### Results for crystals of space group Immm that contain tin: band gap, volume per atom and density

Listed are 6 crystals of space group Immm that contain tin with their band gap, volume per atom and density, as calculated in VASP with TM.

\begin{tabular}{lrrr}
\hline
crystal & band gap (eV) & volume per atom (Å³) & density (g/cm³) \\
\hline
NiCuAg2Sn2 & 0.000 & 17.34 & 9.183 \\
NiCuAu2Sn2 & 0.000 & 17.20 & 12.123 \\
Hf3SnO8 & 2.831 & 12.45 & 8.692 \\
SiSnPb2O8 & 0.000 & 12.09 & 7.889 \\
Hf2SiSnO8 & 2.207 & 11.22 & 7.793 \\
SiGe2SnO8 & 2.112 & 9.80 & 5.929 \\
\hline
\end{tabular}

The largest volume per atom was found for NiCuAg2Sn2, at 17.34 Å³. The smallest volume per atom was that of SiGe2SnO8, at 9.80 Å³. A tendency showed between density and volume per atom: the two mostly rose together. NiCuAu2Sn2 and NiCuAg2Sn2 did not fit the tendency. NiCuAu2Sn2 had the higher density, 12.123 g/cm³ against 9.183 g/cm³, and still the smaller volume per atom, 17.20 Å³ against 17.34 Å³. The density was obtained as mean atomic mass over volume per atom, with mass in u and volume in Å³, and multiplied by 1.6605 to give g/cm³. A mean volume per atom of 11.04 Å³ was found for the 3 crystals that contain silicon, and of 15.66 Å³ for the others.